Below are 8 point defects in crystals that contain oxygen. The maximum atomic spin moment and gap between filled and empty levels shown for them are LDA results from CP2K. All structures had already been relaxed with PBEsol. The values here were calculated on those structures.

| crystal | crystal structure | defect | max. spin moment of an atom (μB) | gap between filled and empty levels (eV) |
|---|---|---|---|---|
| TiO2 | I4_1/amd | K-doped, cell of 30 atoms | 0.7 | 0.0 |
| HgPbO3 | R-3c | 8.33% N | 0.9 | 0.0 |
| Mg3Zn2O5 | R-3m | Mg vacancy (site 1 of 2), cell of 39 atoms | 0.0 | 0.0 |
| MgZnO2 | C2/m | P-doped, cell of 32 atoms | 0.5 | 0.0 |
| Sc2GaInO6 | R3 | Cd-doped, cell of 40 atoms | 0.1 | 0.0 |
| GaIn3O6 | R3 | Zn-doped, cell of 40 atoms | 0.1 | 0.0 |
| AlIn3O6 | R3 | Cd-doped, cell of 40 atoms | 0.1 | 0.0 |
| CsCuO | Cmcm | Co-doped, cell of 36 atoms | 0.0 | 0.0 |

Put the maximum atomic spin moment next to the gap between filled and empty levels. No clear pattern shows up in this set. Group the crystals. The 3 that contain indium have a mean maximum atomic spin moment of 0.1 μB. The remaining ones have a mean of 0.4 μB.